## Lattice parameter a and density of crystals of space group I4/m

I ran SevenNet-0+D3(BJ) calculations in SevenNet for 10 crystals of space group I4/m. The table gives their lattice parameter a and density.

```
crystal    a (Å)  density (g/cm³)
Sr2HfSnO6   5.73              7.0
Sr2NiSeO6   5.49              5.8
Sr2TiSnO6   5.61              5.7
Sr2ZrTiO6   5.66              5.2
Sr2HfTiO6   5.63              6.4
AsF5        6.54              3.4
Sr2NbBiO6   5.88              6.4
Sr2NiTeO6   5.58              6.1
Ba2NbBiO6   6.06              7.0
Ba2AgSbO6   5.69              6.7
```

AsF5 has the largest lattice parameter a in the table, at 6.54 Å. Sr2NiSeO6 has the smallest, at 5.49 Å. In this set, the density doesn't follow the lattice parameter a in any clear direction. The lattice parameter a hardly differs between Sr2ZrTiO6 and Ba2AgSbO6 (5.66 Å and 5.69 Å). The density does: 5.2 g/cm³ for Sr2ZrTiO6, 6.7 g/cm³ for Ba2AgSbO6. Split the table by whether the crystals contain strontium. The 7 that do average 5.65 Å in lattice parameter a, the others 6.10 Å.